Calculated mean nearest-neighbour distance, density of states near the Fermi level and work function of films that contain silicon

For 14 films that contain silicon, the mean nearest-neighbour distance, density of states near the Fermi level and work function were calculated with r2SCAN, using VASP. The results are given in the table below.

| crystal | crystal structure | film | mean nearest-neighbour distance (Å) | DOS within 0.2 eV of the Fermi level (states/eV per atom) | work function (eV) |
|---|---|---|---|---|---|
| BaMgSi(100) | P4/nmm | 11.5 Å | 2.9385 | 0.18 | 2.856 |
| TiPtSi2(100) | Pmn2_1 | 6.0 Å | 2.4912 | 0.57 | 4.591 |
| TiIrSi2(010) | Pmc2_1 | 4.6 Å | 2.4224 | 0.61 | 4.885 |
| TiTaSi4(100) | C2/m | 20.4 Å | 2.5149 | 0.51 | 4.378 |
| CoPtSi2(010) | Pmc2_1 | 17.7 Å | 2.2803 | 0.27 | 4.709 |
| Pd6Si2Ge(10-10) | P-62m | 17.0 Å | 2.4310 | 0.21 | 4.657 |
| TiCoSi4(010) | Amm2 | 3.5 Å | 2.3354 | 0.61 | 4.667 |
| ZrSi(001) | Pnma | 10.6 Å | 2.5744 | 0.64 | 3.884 |
| Co3Ni2Si10(001) | C2/m | 8.0 Å | 2.2877 | 0.47 | 5.148 |
| NiPdSi2(010) | Pmn2_1 | 10.7 Å | 2.3336 | 0.30 | 4.794 |
| TiPdSi2(010) | P2_1/m | 5.3 Å | 2.4305 | 0.58 | 4.520 |
| TiSi(010) | Cmmm | 12.3 Å | 2.6392 | 0.64 | 3.541 |
| CoPtSiGe(100) | Pmn2_1 | 3.5 Å | 2.3105 | 0.56 | 4.797 |
| W2MoSi4Ge2(010) | C2/m | 9.1 Å | 2.5449 | 0.44 | 4.388 |

- Of the crystals in the table, Co3Ni2Si10(001) has the largest work function, at 5.148 eV, and BaMgSi(100) has the smallest, at 2.856 eV.
- In most cases, a larger work function goes together with a smaller mean nearest-neighbour distance.
- One exception: TiIrSi2(010) has a larger work function than CoPtSi2(010) (4.885 eV against 4.709 eV), while the mean nearest-neighbour distance of TiIrSi2(010) is larger (2.4224 Å against 2.2803 Å).